### Calculated band gap, lattice parameter c and density of crystals of space group Imm2

Below are 8 crystals of space group Imm2 with their band gap, lattice parameter c and density. The values come from calculations with LDA, run in ABINIT. Some of these crystals exist only on paper. Calculations of this kind do not show which ones can be made.

| crystal | band gap (eV) | c (Å) | density (g/cm³) |
|---|---|---|---|
| SiGe | 0.000 | 6.7233 | 3.81 |
| SrCaZr2O6 | 3.717 | 5.6816 | 5.22 |
| Al4GaAs5 | 1.309 | 5.6147 | 4.13 |
| SiSn | 0.000 | 7.2429 | 4.41 |
| SrCaHf2O6 | 4.121 | 5.6326 | 7.67 |
| SrCaTi2O6 | 2.255 | 5.4195 | 4.79 |
| SrCaSn2O6 | 2.353 | 5.6342 | 6.12 |
| SiC | 0.233 | 5.1600 | 3.02 |

- The largest value of the density is 7.67 g/cm³, for SrCaHf2O6. The smallest is 3.02 g/cm³, for SiC.
- The band gap and the density tend to rise together. A larger band gap mostly goes with a higher density.
- SiC is an exception. Its band gap is larger than that of SiSn (0.233 eV against 0.000 eV). But its density is lower: 3.02 g/cm³ against 4.41 g/cm³.
- Consider SrCaTi2O6 4.79 g/cm³, SrCaZr2O6 5.22 g/cm³, SrCaHf2O6 7.67 g/cm³. One element goes down a group from each crystal to the next. The density rises every time.